Crystals of space group R-3m that contain arsenic, calculated density and mean nearest-neighbour distance

The table below lists the density and mean nearest-neighbour distance of 18 crystals of space group R-3m that contain arsenic, all calculated with MACE-MPA-0 in MACE 0.3.16.

```
crystal     density (g/cm³)  mean nearest-neighbour distance (Å)
BAs                    5.18                                1.917
AuAsO2                 8.34                                2.097
Al6As2C3               3.50                                2.110
Al2FeCoAs2             5.86                                2.410
Ti2InFe4As             8.07                                2.440
Sc2AsO                 4.74                                2.451
Zr5As3C2               6.82                                2.529
MgGa2As2               4.80                                2.574
MgSiAs2                4.47                                2.602
Zn2AsBr                5.62                                2.671
Sc2AsS                 4.26                                2.672
Sc2AsSe                4.90                                2.718
Sb3As                  6.08                                2.748
BaAu4As2              11.23                                2.787
Sn4As3                 6.47                                2.826
Cd2AsBr                6.04                                2.875
In2SbAs                6.79                                2.919
Ce2AsP                 6.32                                2.922
```

Mean nearest-neighbour distance runs from 1.917 Å for BAs up to 2.922 Å for Ce2AsP. As far as this table goes, knowing the density of a crystal tells one little about its mean nearest-neighbour distance. With just one element replaced by the next in its group, the mean nearest-neighbour distance goes up step by step: Sc2AsO 2.451 Å, Sc2AsS 2.672 Å, Sc2AsSe 2.718 Å.